# Table of density, effective electron mass and volume per atom for crystals that contain selenium

For 11 crystals that contain selenium, the density, effective electron mass and volume per atom given below were calculated with rev-vdW-DF2 using VASP.

| crystal | density (g/cm³) | electron mass (mₑ) | volume per atom (Å³) |
|---|---|---|---|
| WMo3Te3Se3S2 (Pm) | 7.380 | 0.63 | 21.67 |
| Ge6Sn2Se7S (Cm) | 5.432 | 0.22 | 24.04 |
| GeSnSe2 (P2_1/m) | 5.670 | 0.21 | 25.58 |
| PtSn2Se2S4 (P-3m1) | 5.959 | 0.33 | 22.25 |
| ZrPtSnSe6 (R3) | 6.536 | 1.22 | 24.81 |
| GaSeBr7 (Pc) | 3.905 | 1.59 | 33.45 |
| In4Sb4Se3S (Cm) | 5.157 | 0.64 | 32.61 |
| Zn2TeSe (R3m) | 5.390 | 0.07 | 25.98 |
| Y2Se3 (Pnma) | 5.687 | 0.42 | 24.22 |
| In4TeSeS2 (Cm) | 5.041 | 0.09 | 30.06 |
| ZrSn2Se3S3 (P3m1) | 5.050 | 0.48 | 24.18 |

A higher density tends to go with a smaller volume per atom. GeSnSe2 departs from this: its density is higher than that of ZrSn2Se3S3 (5.670 g/cm³ against 5.050 g/cm³), yet its volume per atom is larger (25.58 Å³ against 24.18 Å³). Although the atoms of GeSnSe2 take up more room than those of ZrSn2Se3S3, their mean mass of 87 u, against 74 u, is high enough to make GeSnSe2 the denser crystal. The tendency likewise fails for ZrPtSnSe6 and Ge6Sn2Se7S, since ZrPtSnSe6 combines the higher density, 6.536 g/cm³ against 5.432 g/cm³, with a larger volume per atom, 24.81 Å³ against 24.04 Å³. In ZrPtSnSe6 the mean atomic mass is 98 u, against 79 u in Ge6Sn2Se7S. This difference makes ZrPtSnSe6 denser than Ge6Sn2Se7S, even though its volume per atom is larger. The volume per atom ranges from 21.67 Å³ for WMo3Te3Se3S2 to 33.45 Å³ for GaSeBr7.